### Worked example with point defects in crystals that contain sulfur: gap between filled and empty levels and maximum atomic spin moment

Below you will find 7 point defects in crystals that contain sulfur. Their gap between filled and empty levels and maximum atomic spin moment were calculated with PBEsol, and Quantum ESPRESSO was the program used.

\begin{tabular}{lrrrr}
\hline
crystal & crystal structure & defect & gap between filled and empty levels (eV) & max. spin moment of an atom (μB) \\
\hline
ZnHgSeSO8 & Pm & F-doped, cell of 24 atoms & 0.0 & 0.1 \\
Zn2TeS & R3m & 7.14\% Ga & 0.0 & 0.2 \\
CaSO4 & Pmn2\_1 & Ca vacancy, cell of 23 atoms & 0.0 & 0.2 \\
MgZn4S5 & R3m & 6.67\% P & 0.0 & 0.3 \\
Na3LiS4 & P3m1 & 4.17\% N & 0.0 & 0.4 \\
VTl3S4 & I-43m & I-doped, cell of 32 atoms & 0.0 & 0.7 \\
HfSnS4 & Imma & Cr-doped, cell of 24 atoms & 0.0 & 2.2 \\
\hline
\end{tabular}

The largest maximum atomic spin moment belongs to Cr-doped HfSnS4, at 2.2 μB. At the other end sits F-doped ZnHgSeSO8, whose maximum atomic spin moment of 0.1 μB is the smallest in the table. It is worth checking whether gap between filled and empty levels and maximum atomic spin moment are related. For these crystals, no clear link can be seen. Splitting the table into two groups helps. Those that contain zinc, 3 crystals in all, average 0.2 μB in maximum atomic spin moment, compared with 0.9 μB for the rest.